### Crystals that contain hydrogen: volume per atom, band gap and density

For 8 crystals that contain hydrogen, the volume per atom, band gap and density were calculated with rev-vdW-DF2. The calculations were run in CP2K, and the results are collected in the table below.

```json
[
  {"crystal": "CaInH2N (P-6m2)", "volume per atom (Å³)": 19.772, "band gap (eV)": 0.4, "density (g/cm³)": 2.9},
  {"crystal": "CaScH2N (P-6m2)", "volume per atom (Å³)": 18.532, "band gap (eV)": 0.6, "density (g/cm³)": 1.8},
  {"crystal": "Hf2H4SeS (P4/mmm)", "volume per atom (Å³)": 18.430, "band gap (eV)": 0.0, "density (g/cm³)": 5.3},
  {"crystal": "NaAuH2S2 (Pm)", "volume per atom (Å³)": 17.384, "band gap (eV)": 0.9, "density (g/cm³)": 4.6},
  {"crystal": "LaH2 (fluorite)", "volume per atom (Å³)": 14.963, "band gap (eV)": 0.0, "density (g/cm³)": 5.2},
  {"crystal": "Li2HCl (R-3m)", "volume per atom (Å³)": 13.161, "band gap (eV)": 4.2, "density (g/cm³)": 1.6},
  {"crystal": "ZrH (P4_2/mmc)", "volume per atom (Å³)": 13.056, "band gap (eV)": 0.0, "density (g/cm³)": 5.9},
  {"crystal": "TiH (P4_2/mmc)", "volume per atom (Å³)": 9.884, "band gap (eV)": 0.0, "density (g/cm³)": 4.1}
]
```

In general, the band gap falls as the density rises, though not in every case. NaAuH2S2 and CaInH2N run against this tendency. NaAuH2S2 has the higher density (4.6 g/cm³ against 2.9 g/cm³), yet its band gap is larger (0.9 eV against 0.4 eV).